Each row of the table is one of 17 crystals of space group P-3m1 that contain silicon, and the columns give the elastic constant C11 and volume per atom. These values were obtained by calculation with PET-OMAD-S in UPET.

| crystal | C11 (GPa) | volume per atom (Å³) |
|---|---|---|
| Pd3Si2 | 212.2 | 14.8 |
| Y3Si2Br | 88.4 | 24.8 |
| In2PdSi2 | 88.6 | 20.1 |
| Ir3Si2 | 393.7 | 14.0 |
| Y3Si2Cl | 95.7 | 23.7 |
| Ta3SiB2 | 296.2 | 13.5 |
| Si2Ge | 151.1 | 20.8 |
| Si3C | 144.2 | 14.5 |
| Tl2PdSi2 | 77.7 | 21.4 |
| SiSn | 72.0 | 26.5 |
| SrAl2Si2 | 116.0 | 22.1 |
| Ga2PdSi2 | 107.9 | 17.2 |
| Ta4V6SiGe | 276.4 | 14.4 |
| Ru3Si2 | 337.0 | 13.7 |
| SrSi2Sn2 | 82.0 | 25.6 |
| SrMg2Si2 | 58.2 | 25.5 |
| Si3Ge | 150.2 | 20.6 |

Scanning the volume per atom column, you will find the largest value for SiSn, at 26.5 Å³, and the smallest for Ta3SiB2, at 13.5 Å³. As a rough rule, crystals with a larger volume per atom tend to have a lower elastic constant C11.

Si2Ge and Ga2PdSi2 run against this tendency. Si2Ge has the larger volume per atom of the two (20.8 Å³ and 17.2 Å³), while its elastic constant C11 is higher (151.1 GPa and 107.9 GPa). Judging by volume per atom alone, you might expect the trend to hold for SrAl2Si2 and In2PdSi2, since SrAl2Si2 has the larger volume per atom (22.1 Å³ against 20.1 Å³). It does not hold here either: the elastic constant C11 of SrAl2Si2, 116.0 GPa, is higher than the 88.6 GPa found for In2PdSi2. In Ga2PdSi2 17.2 Å³, In2PdSi2 20.1 Å³, Tl2PdSi2 21.4 Å³, a single element is replaced by the next one down its group each time, and the volume per atom goes up with each replacement.